Using VASP 6.6.1 at the PBEsol level, we calculated the maximum shift of a host atom, defect formation energy and outward shift of the neighbours of 10 magnesium vacancies. The table summarizes the results.

| crystal | crystal structure | defect | max. shift of a host atom (Å) | defect formation energy (eV) | mean outward shift of neighbours (Å) |
|---|---|---|---|---|---|
| Mg3Cu5 | C222 | Mg vacancy (next to 10 Cu and 2 Mg), cell of 31 atoms | 0.76 | 1.26 | -0.1 |
| Mg2TaMoO6 | R3 | Mg vacancy (site 1 of 2), cell of 39 atoms | 0.21 | 2.63 | 0.2 |
| MgZnO2 | I4_1/amd | Mg vacancy, cell of 31 atoms | 0.21 | 7.18 | 0.1 |
| CaMg14Mn | Amm2 | Mg vacancy (site 6 of 7), cell of 31 atoms | 0.31 | 0.67 | 0.0 |
| MgCdSeS | Pmm2 | Mg vacancy (site 1 of 3), cell of 23 atoms | 0.25 | 4.93 | -0.2 |
| Mg3Sb2 | C2/m | Mg vacancy (6-fold site), −2% biaxial strain in the (10-10) plane, cell of 29 atoms | 0.12 | 1.78 | 0.0 |
| Mg3Te2Se | I-4m2 | Mg vacancy (next to 4 Te), cell of 29 atoms | 0.39 | 3.93 | -0.3 |
| MgZnSe2 | P3m1 | Mg vacancy, cell of 35 atoms | 0.25 | 4.74 | -0.2 |
| MgO | rock salt | Mg vacancy, cell of 53 atoms | 0.11 | 8.54 | 0.1 |
| MgZn2CdO4 | P3m1 | Mg vacancy, cell of 31 atoms | 0.21 | 8.22 | 0.2 |

Crystals with a larger outward shift of the neighbours tend to have a smaller maximum shift of a host atom. Compared with the Mg vacancy in Mg3Sb2, the Mg vacancy in Mg2TaMoO6 has a larger outward shift of the neighbours, 0.2 Å against 0.0 Å, and nevertheless a larger maximum shift of a host atom, 0.21 Å against 0.12 Å. Averaged over the 3 crystals that contain selenium, the outward shift of the neighbours is -0.2 Å. The remaining crystals average 0.1 Å. Only neutral defects are treated, with energies computed for exchange of atoms with the pure elements.